Crystals of space group P4/mmm: calculated Debye temperature, density and elastic constant C13

Calculations with LDA in GPAW 26.7.0 provided the Debye temperature, density and elastic constant C13 of 10 crystals of space group P4/mmm, which are listed in the table below.

| crystal | elastic Debye temperature (K) | density (g/cm³) | C13 (GPa) |
|---|---|---|---|
| NbRhIr2 | 479.4 | 16.97 | 240 |
| HfIr | 253.8 | 18.60 | 205 |
| NbMo3 | 448.5 | 10.24 | 159 |
| Al2CuRh | 460.3 | 7.17 | 152 |
| TiTaC2 | 732.0 | 10.23 | 120 |
| HfTiN2 | 654.4 | 10.29 | 117 |
| ZrVC2 | 808.5 | 6.53 | 112 |
| ZrHfN2 | 590.5 | 10.93 | 112 |
| Sr2ZrPbO6 | 477.3 | 6.75 | 81 |
| CsMg4As2P | 293.4 | 3.46 | 14 |

- The density ranges from 3.46 g/cm³ for CsMg4As2P to 18.60 g/cm³ for HfIr.
- In general, a higher density goes with a higher elastic constant C13, although the trend is not strict.
- ZrHfN2 and Al2CuRh run against this tendency. ZrHfN2 has the higher density of the two (10.93 g/cm³ and 7.17 g/cm³), while its elastic constant C13 is lower (112 GPa and 152 GPa).
- Of the crystals in the table, 3 contain hafnium. Their mean density is 13.27 g/cm³, against 8.76 g/cm³ for the others.